The volume per atom, bulk modulus and band gap shown for the following 6 crystals of two elements were obtained by calculation, with LAK as the method and VASP as the code.

| crystal | structure | volume per atom (Å³) | bulk modulus (GPa) | band gap (eV) |
|---|---|---|---|---|
| GaN | rock salt | 9.61 | 184 | 1.41 |
| HfC | zinc blende | 16.15 | 165 | 0.84 |
| Si3Sn | P-4m2 | 24.05 | 77 | 0.75 |
| Al3Pb | Cu3Au type | 21.34 | 54 | 0.00 |
| GeTe | rock salt | 28.50 | 43 | 0.21 |
| LiMg | CsCl type | 20.03 | 28 | 0.00 |

On the whole, the band gap and the bulk modulus rise together: a larger band gap mostly goes with a higher bulk modulus. Compare GeTe with Al3Pb: the band gap is 0.21 eV for GeTe and 0.00 eV for Al3Pb, so GeTe has the larger band gap. Its bulk modulus, however, is lower, 43 GPa against 54 GPa.